### Calculated distance to the site's neighbours and change in volume per atom of point defects in crystals that contain hafnium

Here we have 10 point defects in crystals that contain hafnium. For each one the table gives the distance to the site's neighbours and change in volume per atom. These are calculated values, from SevenNet-l3i5 runs in SevenNet.

```
crystal     crystal structure                                           defect  mean distance to neighbours (Å)  change in volume (%)
Ba2ZrHfO6              P4/mmm                        N-doped, cell of 30 atoms                           2.1318                   0.7
ZrHfN2                  P-6m2  25% O, −1.2% biaxial strain in the (0001) plane                           2.3138                   0.3
Hf3TaC4                  R-3m                        B-doped, cell of 32 atoms                           2.3438                   0.5
Hf2Ti2AlN3           P6_3/mmc                                         16.7% As                           2.7976                   7.2
Hf2InC               P6_3/mmc                        P-doped, cell of 32 atoms                           2.4545                   2.2
HfTi2SiO8                  Pm                                          12.5% F                           2.5210                   8.4
BaHfN2                 P4/nmm                       Si-doped, cell of 32 atoms                           2.5913                   5.7
ZrHfC2                   R-3m                       Ti-doped, cell of 28 atoms                           2.2773                  −1.2
ZrHf6N7                  C2/m                                         14.3% Cl                           2.5426                   5.1
Zr4HfC2N3                  Cm                        B-doped, cell of 30 atoms                           2.3444                   0.8
```

The change in volume per atom and the distance to the site's neighbours tend to rise together in this table. A crystal with a larger change in volume per atom will most often have a larger distance to the site's neighbours. A few may break the pattern. Not every pair follows the trend. For N-doped Ba2ZrHfO6 the change in volume per atom is 0.7 % and the distance to the site's neighbours is 2.1318 Å. For ZrHfN2 with 25% O they are 0.3 % and 2.3138 Å. So N-doped Ba2ZrHfO6 has the larger change in volume per atom, but its distance to the site's neighbours is smaller.